Below are calculated minimum direct gap, density and effective electron mass for 7 crystals that contain zirconium. The calculations used BLYP and ran in VASP.

```
crystal	structure	minimum direct gap (eV)	density (g/cm³)	electron mass (mₑ)
Zr3Si3N8	R-3m	1.63	4.87	0.55
ZrCdN2	P3m1	1.10	6.53	0.24
SrCaZr2O6	P4/mmm	3.66	4.58	0.54
ZrSiC2	R3m	1.11	4.27	0.51
Zr3Hf3N8	R-3m	1.03	7.85	0.29
BaSrZr2O6	P4/mmm	3.54	5.47	0.54
MgZrN2	P3m1	2.97	4.52	0.88
```

Sort the crystals by minimum direct gap, and the effective electron mass mostly climbs along with it. The tendency does not hold for SrCaZr2O6 and MgZrN2. With 3.66 eV against 2.97 eV, SrCaZr2O6 has the larger minimum direct gap, but with 0.54 mₑ against 0.88 mₑ, its effective electron mass is smaller.

By minimum direct gap, ZrCdN2 and ZrSiC2 are almost twins, at 1.10 eV and 1.11 eV. By effective electron mass they are not. It is 0.24 mₑ for ZrCdN2 and 0.51 mₑ for ZrSiC2. The effective electron mass ranges from 0.24 mₑ for ZrCdN2 up to 0.88 mₑ for MgZrN2.